# Calculated longitudinal speed of sound, shear modulus, band gap and Debye temperature for crystals that contain tellurium

This table covers 7 crystals that contain tellurium. Its columns hold the longitudinal speed of sound, shear modulus, band gap and Debye temperature, which we obtain from PBEsol calculations in VASP 6.6.1.

| crystal | longitudinal speed of sound (km/s) | shear modulus (GPa) | band gap (eV) | elastic Debye temperature (K) |
|---|---|---|---|---|
| NaInTe2 (R-3m) | 3.2 | 18 | 0.00 | 191.64 |
| K3La2YTe6 (C2/m) | 3.2 | 16 | 1.40 | 184.20 |
| Mg2ZnCd2Te5 (R3m) | 3.4 | 14 | 1.03 | 175.64 |
| Li2Al3AgTe6 (P31m) | 3.5 | 15 | 0.35 | 190.28 |
| CaPdTe (I4_1md) | 3.8 | 18 | 0.00 | 195.48 |
| MgZn3Te2Se2 (P3m1) | 3.9 | 20 | 0.40 | 224.73 |
| FeTe2 (Pnnm) | 5.1 | 82 | 0.00 | 374.45 |

The band gap and the Debye temperature mostly move in opposite directions in this table. MgZn3Te2Se2 and NaInTe2 break the tendency. The band gap is larger for MgZn3Te2Se2 (0.40 eV, against 0.00 eV), while the Debye temperature is higher for MgZn3Te2Se2 (224.73 K, against 191.64 K).